### Longitudinal speed of sound and Young's modulus in a set of crystals that contain copper

Here are 7 crystals that contain copper. The columns show longitudinal speed of sound and Young's modulus. These are calculated values. The method is PBE, and the program is the unnamed code.

| crystal | structure | longitudinal speed of sound (km/s) | Young's modulus (GPa) |
|---|---|---|---|
| CuSn4 | Ccce | 3.144 | 41.20 |
| In2CuAg4Pd | Pmm2 | 3.568 | 61.86 |
| LaInCu2O4 | C2/m | 4.971 | 72.24 |
| LiZnCu2 | P4/mmm | 4.459 | 91.67 |
| CuAgPd2 | C2/m | 4.387 | 127.32 |
| Sc2InCuO4 | P-6m2 | 6.214 | 139.49 |
| Al2InCuO4 | P-6m2 | 6.942 | 211.54 |

The top value of the Young's modulus belongs to Al2InCuO4: 211.54 GPa. The bottom value belongs to CuSn4: 41.20 GPa. The longitudinal speed of sound tends to follow the Young's modulus. Crystals whose Young's modulus is higher mostly have a longitudinal speed of sound that is higher.

Not every pair fits. CuAgPd2 has the higher Young's modulus, 127.32 GPa compared with 72.24 GPa for LaInCu2O4. Its longitudinal speed of sound, 4.387 km/s, is lower than the 4.971 km/s of LaInCu2O4. 3 of the crystals contain oxygen. Their mean Young's modulus is 141.09 GPa. For the others it is 80.51 GPa.